**Crystals of space group Im-3m: minimum direct gaps**

We calculated the minimum direct gaps of 7 crystals of space group Im-3m with HSE06@PBE in GPAW, and the results are listed below. The structures used here come from an earlier relaxation with PBEsol. We did not calculate the mean atomic mass. It is simply worked out from the chemical formula.

```
crystal   minimum direct gap (eV)  mean atomic mass (u)
Cs3RbF4                       8.3                    70
Cs3RbCl4                      6.4                    78
Cs4Br3Cl                      5.9                   101
Rb4Br3Cl                      5.5                    77
Cs3RbBr4                      5.5                   100
Cs3RbI4                       4.5                   124
MoTe3O12                      2.0                    42
```

No crystal here goes above the minimum direct gap of Cs3RbF4, which is 8.3 eV, or below that of MoTe3O12, which is 2.0 eV. We looked for a connection between the mean atomic mass and the minimum direct gap in these data, but there is no clear one. The series Cs3RbF4 8.3 eV, Cs3RbCl4 6.4 eV, Cs3RbBr4 5.5 eV, Cs3RbI4 4.5 eV changes only one element, each time to the next one down the group, and the minimum direct gap goes down every time.